### Maximum atomic spin moment and effective hole mass across crystals that contain sodium

The table below collects the maximum atomic spin moment and effective hole mass for 8 crystals that contain sodium, computed with PBE in GPAW. Unlike the other columns, the mean atomic mass follows from the formula alone.

\begin{tabular}{lrrr}
\hline
crystal & max. spin moment of an atom (μB) & hole mass (mₑ) & mean atomic mass (u) \\
\hline
Na2MnCl4 (Pbam) & 4.36 & 2.8 & 34.67 \\
NaCrS2 (R-3m) & 2.76 & 2.2 & 34.78 \\
Na2NiCl4 (Pbam) & 1.51 & 2.3 & 35.21 \\
NaMn2InS4 (I-42m) & 4.00 & 1.8 & 46.99 \\
NaCrTeS4 (P2/m) & 2.69 & 1.5 & 47.26 \\
NaCrSe2 (C2/m) & 2.74 & 0.5 & 58.23 \\
Na2MnZnSb2 (P-4m2) & 3.71 & 0.2 & 68.30 \\
NaMn2InSe4 (I-42m) & 4.04 & 1.6 & 70.45 \\
\hline
\end{tabular}

On the whole, mean atomic mass and effective hole mass pull in opposite directions, in the sense that crystals whose mean atomic mass is higher mostly have a smaller effective hole mass. Not every pair fits. With 70.45 u, NaMn2InSe4 has a higher mean atomic mass than NaCrSe2 (58.23 u), and still its effective hole mass of 1.6 mₑ is larger than that of NaCrSe2, 0.5 mₑ.